# Films with (11-20) faces compared by work function and maximum atomic spin moment

The table lists the work function and maximum atomic spin moment of 13 films with (11-20) faces, calculated with r2SCAN in VASP. The geometries come from a prior relaxation with PBEsol.

| crystal | crystal structure | film | work function (eV) | max. spin moment of an atom (μB) |
|---|---|---|---|---|
| SrMn2P2(11-20) | P-3m1 | 5.7 Å | 3.02 | 3.12 |
| Ba2CoPdAs2(11-20) | – | 9 Å, Co at the surface | 3.08 | 1.91 |
| EuZn2AsP(11-20) | P3m1 | 6.1 Å | 3.41 | 6.58 |
| FeNi(11-20) | WC type | 7.4 Å | 4.12 | 3.12 |
| NiCu3(11-20) | R-3m | 5.0 Å | 4.33 | 0.67 |
| CrTe(11-20) | NiAs type | 4.0 Å | 4.45 | 3.93 |
| FeNiPt(11-20) | P3m1 | 6.6 Å | 4.57 | 3.25 |
| NiPd(11-20) | WC type | 5.3 Å | 4.59 | 1.07 |
| MnAlPt(11-20) | P6_3/mmc | 8.6 Å | 4.81 | 3.99 |
| NiPt(11-20) | WC type | 6.7 Å | 4.84 | 1.00 |
| CrCuSe2(11-20) | R3m | 3.7 Å | 5.05 | 3.30 |
| CrCuS2(11-20) | R3m | 5.2 Å | 5.21 | 3.27 |
| CrB2(11-20) | P6/mmm | 5.9 Å | 5.51 | 0.97 |

Knowing the work function of a crystal in this table says little about its maximum atomic spin moment.